## Crystals of space group P6_3/mmc: mean nearest-neighbour distance and maximum zone-centre phonon frequency without LO shift

Here we collect calculated values of the mean nearest-neighbour distance and maximum zone-centre phonon frequency without LO shift for 10 crystals of space group P6_3/mmc. Every value comes from PBEsol calculations run in the unnamed plane-wave code.

| crystal | mean nearest-neighbour distance (Å) | max. phonon at Γ, no LO shift (cm⁻¹) |
|---|---|---|
| SrCuSb | 2.846 | 191.73 |
| LiGaAs | 2.690 | 370.10 |
| BaNiS3 | 2.459 | 359.93 |
| TiP | 2.438 | 427.26 |
| Al3Co | 2.412 | 401.26 |
| Nb2GeC | 2.321 | 633.71 |
| Ga2CS | 2.271 | 462.45 |
| CdWN2 | 2.190 | 656.16 |
| TaC | 2.129 | 711.70 |
| GaCuO2 | 1.878 | 748.55 |

The largest mean nearest-neighbour distance in the table belongs to SrCuSb, at 2.846 Å, and the smallest to GaCuO2, at 1.878 Å. The mean nearest-neighbour distance and the maximum zone-centre phonon frequency without LO shift tend to move in opposite directions: a larger mean nearest-neighbour distance mostly goes with a lower maximum zone-centre phonon frequency without LO shift. Compare LiGaAs with BaNiS3. The mean nearest-neighbour distance is 2.690 Å for LiGaAs and 2.459 Å for BaNiS3, so LiGaAs has the larger mean nearest-neighbour distance, but its maximum zone-centre phonon frequency without LO shift is higher: 370.10 cm⁻¹ against 359.93 cm⁻¹.